Films with (110) faces, computed mean nearest-neighbour distance and surface energy

14 films with (110) faces are listed below with their mean nearest-neighbour distance and surface energy. All values were calculated with PET-OMat-S in UPET 0.3.1.

| crystal | crystal structure | film | mean nearest-neighbour distance (Å) | surface energy (J/m²) |
|---|---|---|---|---|
| MnGaCo2(110) | Heusler | 8.0 Å | 2.44 | 2.1 |
| Fe3CoNi2(110) | Pmmm | 4.1 Å | 2.37 | 2.1 |
| NbCoSn(110) | half-Heusler | 8.3 Å | 2.48 | 1.9 |
| AlIr(110) | CsCl type | 8.5 Å | 2.56 | 1.8 |
| NiPd(110) | P4/mmm | 9.4 Å | 2.58 | 1.8 |
| InFeCo2(110) | Heusler | 6.2 Å | 2.53 | 1.6 |
| GdN(110) | rock salt | 7.0 Å | 2.25 | 1.5 |
| TiCo2Sn(110) | Heusler | 4.2 Å | 2.37 | 1.5 |
| MgTi(110) | CsCl type | 7.1 Å | 2.82 | 1.3 |
| Y2Si2O7(110) | C2/m | 16.3 Å | 1.75 | 0.9 |
| BaS(110) | rock salt | 15.7 Å | 3.14 | 0.6 |
| GePb(110) | zinc blende | 11.4 Å | 2.79 | 0.5 |
| Na3Bi(110) | Fm-3m | 5.4 Å | 3.19 | 0.3 |
| LiAgF2(110) | I-42d | 3.7 Å | 1.93 | 0.2 |

The largest mean nearest-neighbour distance belongs to Na3Bi(110), at 3.19 Å. The smallest mean nearest-neighbour distance belongs to Y2Si2O7(110), at 1.75 Å. Across these crystals, the surface energy does not follow the mean nearest-neighbour distance in any clear way. The mean nearest-neighbour distance of MgTi(110) and of GePb(110) is almost equal, 2.82 Å against 2.79 Å. The surface energy is not: 1.3 J/m² against 0.5 J/m².